All values of surface energy and mean nearest-neighbour distance in this table come from MACE-MPA-0 calculations performed with MACE on 10 films with (110) faces.

| crystal | crystal structure | film | surface energy (J/m²) | mean nearest-neighbour distance (Å) |
|---|---|---|---|---|
| NbCrO4(110) | I4_1md | 9.4 Å | 1.08 | 1.93 |
| TaFeSb(110) | half-Heusler | 10.5 Å | 1.62 | 2.50 |
| ZnCdO2(110) | P4/mmm | 4.6 Å | 0.41 | 2.18 |
| Al2NiRu(110) | P4/mmm | 8.4 Å | 1.95 | 2.51 |
| LaAlGe(110) | I4_1md | 4.6 Å | 0.92 | 2.73 |
| Ti2TaAl3(110) | Pmmm | 9.2 Å | 1.68 | 2.76 |
| La2CuSi(110) | P4/mmm | 10.3 Å | 0.64 | 2.96 |
| FeCo(110) | CsCl type | 11.9 Å | 2.43 | 2.44 |
| HfW(110) | CsCl type | 14.0 Å | 2.19 | 2.81 |
| HfV2Si(110) | Heusler | 6.5 Å | 1.77 | 2.61 |

Comparing the surface energy with the mean nearest-neighbour distance across the table reveals no systematic trend. Of all entries, NbCrO4(110) has the smallest mean nearest-neighbour distance at 1.93 Å, whereas La2CuSi(110) reaches 2.96 Å, the largest mean nearest-neighbour distance listed.